For 15 crystals of space group P4/mmm, this entry gives volumes per atom as obtained from PBE calculations in VASP 6.6.1. The mean atomic mass is not a calculated result. It follows from the chemical formula.

\begin{tabular}{lrr}
\hline
crystal & mean atomic mass (u) & volume per atom (Å³) \\
\hline
Zr3Cd2 & 100 & 32.76 \\
LaY4F & 86 & 30.12 \\
Ge3SnTe4 & 106 & 28.66 \\
Ga2SeS3 & 52 & 28.07 \\
Zn2Cl & 55 & 22.41 \\
KZn5Ir & 80 & 22.27 \\
Nb2SnB2O & 57 & 17.51 \\
Zr2PdS3 & 64 & 16.89 \\
Rh & 103 & 16.48 \\
Mg5TlO4 & 39 & 12.31 \\
TiPbO4 & 53 & 11.22 \\
Co5RuSi6 & 47 & 11.17 \\
Cr3N & 42 & 10.93 \\
SiBN & 18 & 9.81 \\
PtB10 & 28 & 8.39 \\
\hline
\end{tabular}

In this set the volume per atom is largest for Zr3Cd2 (32.76 Å³) and smallest for PtB10 (8.39 Å³). In most cases, a crystal whose mean atomic mass is higher also has a larger volume per atom. Rh runs against this tendency: its mean atomic mass of 103 u is higher than that of Ga2SeS3 (52 u), yet its volume per atom, 16.48 Å³, is smaller than the 28.07 Å³ of Ga2SeS3. The 3 crystals that contain boron have a mean volume per atom of 11.90 Å³. The others average 20.27 Å³. Ga2SeS3 and TiPbO4 have nearly the same mean atomic mass, 52 u and 53 u, but clearly different volumes per atom, 28.07 Å³ and 11.22 Å³.